### Crystals of three elements, elastic constant C13, Poisson's ratio, bulk modulus and c-axis lattice thermal conductivity at 300 K

Listed below are elastic constant C13, Poisson's ratio, bulk modulus and c-axis lattice thermal conductivity at 300 K of 11 crystals of three elements. All values were calculated with PET-OMat-S using UPET 0.3.1.

| crystal | C13 (GPa) | Poisson's ratio | bulk modulus (GPa) | c-axis lattice thermal conductivity at 300 K (W/(m K)) |
|---|---|---|---|---|
| GaAlSb2 (R3m) | 23.31 | 0.2479 | 48 | 26.8 |
| CaMg2As2 (P-3m1) | 24.42 | 0.2105 | 49 | 4.7 |
| LiScS2 (R-3m) | 23.94 | 0.2377 | 54 | 1.9 |
| CaMg2P2 (P-3m1) | 27.91 | 0.2112 | 56 | 6.1 |
| Ga6AsN5 (P31m) | 62.42 | 0.2421 | 136 | 41.8 |
| Al4AsP3 (P3m1) | 35.85 | 0.2586 | 77 | 26.9 |
| LiMgSb (P6_3mc) | 13.68 | 0.2684 | 30 | 3.2 |
| Al2In3P5 (R3m) | 35.72 | 0.2739 | 67 | 15.2 |
| ScAlN2 (P3m1) | 123.33 | 0.3259 | 156 | 30.6 |
| YAlN2 (P3m1) | 103.85 | 0.3478 | 131 | 12.8 |
| Al5InP6 (P3m1) | 37.72 | 0.2648 | 77 | 13.5 |

As a rule, though not in every case, the crystals with a higher bulk modulus also have a higher c-axis lattice thermal conductivity at 300 K. An exception is CaMg2P2. Its bulk modulus, 56 GPa, is higher than that of GaAlSb2, 48 GPa, but its c-axis lattice thermal conductivity at 300 K, 6.1 W/(m K), is lower than the 26.8 W/(m K) of GaAlSb2.

Of all entries, Ga6AsN5 has the highest c-axis lattice thermal conductivity at 300 K (41.8 W/(m K)) and LiScS2 the lowest (1.9 W/(m K)). Averaged over the 3 crystals that contain magnesium, the c-axis lattice thermal conductivity at 300 K is 4.7 W/(m K), against 21.2 W/(m K) for the rest.